The table gives calculated values for 12 crystals that contain germanium. It shows the volume per atom, density and formation energy. We used MACE-MPA-0+D3(BJ) in MACE 0.3.16 for all of them.

```
crystal	volume per atom (Å³)	density (g/cm³)	formation energy (eV/atom)
Sr6GeSnO2 (P4/mmm)	25.7	4.85	-1.61
MgAg2GeS4 (Ama2)	22.0	4.16	-0.59
Ag2GeS3 (Cmc2_1)	22.0	4.84	-0.27
TiGe2O6 (C2)	15.3	3.49	-2.26
TiNiGe (Pnma)	13.6	7.29	-0.74
In2Ge2O7 (C2/m)	13.2	5.55	-1.85
SrGeO3 (R32)	13.0	5.32	-2.21
SiGeCO6 (P2)	12.3	3.12	-1.84
HfGe3O8 (Cm)	11.9	6.11	-2.20
Zr2HfGeO8 (P-4m2)	11.1	6.99	-3.06
HfTiGe2O8 (P-1)	10.5	6.61	-2.64
MgGeO3 (R-3)	9.9	4.88	-2.39
```

Crystals with a larger volume per atom mostly have a higher formation energy as well. This is a trend, not a strict rule. TiGe2O6 and SiGeCO6 go against this trend. The volume per atom of TiGe2O6 is larger (15.3 Å³ against 12.3 Å³). But its formation energy is lower (−2.26 eV/atom against −1.84 eV/atom). Taking only the 9 crystals that contain oxygen, the mean volume per atom is 13.7 Å³. Taking all the others, it is 19.2 Å³. In the table, the volume per atom ranges from 9.9 Å³ for MgGeO3 to 25.7 Å³ for Sr6GeSnO2. So Sr6GeSnO2 has the largest volume per atom and MgGeO3 the smallest volume per atom.